Results for films that contain sulfur: band gap and ionisation energy

Here you find 7 films that contain sulfur, each with its band gap and ionisation energy. These numbers come from PBEsol+D3(BJ) calculations run in SIESTA. Before these calculations, all structures were relaxed with PBE.

| crystal | crystal structure | film | band gap (eV) | ionisation energy (eV) |
|---|---|---|---|---|
| In2SeS2(100) | C2 | 14.8 Å | 0.50 | 5.9 |
| LaSO(110) | Cmce | 8.1 Å | 1.95 | 3.6 |
| BaAg2SnS4(001) | I222 | 4.2 Å | 1.95 | 5.7 |
| Zn3HgS4(010) | Cm | 9.8 Å | 1.99 | 5.8 |
| Zn3Se2S(11-20) | P3m1 | 8.0 Å | 2.24 | 6.0 |
| ZnS(11-20) | R3m | 9.6 Å | 2.71 | 6.0 |
| Mg2SeS(11-20) | R3m | 10.3 Å | 2.82 | 6.1 |

The ionisation energy is highest for Mg2SeS(11-20) (6.1 eV) and lowest for LaSO(110) (3.6 eV). In most cases, the crystal with the larger band gap also has the higher ionisation energy. This does not hold for LaSO(110) and In2SeS2(100). The band gap of LaSO(110) is larger (1.95 eV against 0.50 eV), but its ionisation energy of 3.6 eV is lower than the 5.9 eV of In2SeS2(100).